**Results for crystals that contain cobalt: density and volume per atom**

The following table gives the density and volume per atom for 8 crystals that contain cobalt. The values are results of MACE-MPA-0 calculations run in MACE 0.3.16. The mean atomic mass in the table is not a calculated result but follows directly from the chemical formula.

| crystal | structure | density (g/cm³) | mean atomic mass (u) | volume per atom (Å³) |
|---|---|---|---|---|
| Ce2InCoAg | Pmc2_1 | 8.14 | 112.4 | 22.9 |
| CoNiSi2Ge2 | R-3m | 6.17 | 53.2 | 14.3 |
| VCo2Sn | Heusler | 8.88 | 71.9 | 13.4 |
| AlCo2Ag | P4/mmm | 7.93 | 63.2 | 13.2 |
| Fe2Co3Pd3 | Pmmm | 9.57 | 76.0 | 13.2 |
| Co3NiSi8 | Pm-3m | 4.88 | 38.3 | 13.0 |
| Co8Si3Ge | Pm | 8.01 | 52.4 | 10.9 |
| Li2Mn2CoO8 | C2/m | 3.78 | 23.9 | 10.5 |

The density and the mean atomic mass show a broad tendency to go together. Crystals with a higher density mostly also have a higher mean atomic mass. The trend does not hold for all pairs. The density of VCo2Sn is higher than that of Ce2InCoAg (8.88 g/cm³ against 8.14 g/cm³), but its mean atomic mass is lower (71.9 u against 112.4 u). Ce2InCoAg is less dense than VCo2Sn even though its atoms are heavier. The reason is that they take up more room, with a volume per atom of 22.9 Å³ against 13.4 Å³.